# Computed ionisation energy and energy above the bulk for sheets that contain hydrogen

For 9 sheets that contain hydrogen, the ionisation energy and energy above the bulk were computed with PBE+D3(BJ) using VASP 6.6.1, and the results are given in the table.

| crystal | form | ionisation energy (eV) | energy above the bulk (J/m²) |
|---|---|---|---|
| HC | 2 layers | 4.7 | 0.2 |
| CaHBr | single layer | 6.9 | 0.3 |
| CaH2O2 | 2 layers | 4.8 | 0.5 |
| CdH2O2 | 4 layers | 4.3 | 0.5 |
| Mg2H2O3 | 2 layers | 3.8 | 0.6 |
| NaBH4O4 | 2 layers | 5.8 | 0.6 |
| SrH4O3 | single layer | 5.8 | 0.6 |
| MgZnH4O4 | 3 layers | 3.8 | 0.6 |
| CuH2SO5 | single layer | 6.9 | 0.7 |

The energy above the bulk and the ionisation energy of these crystals show no evident connection.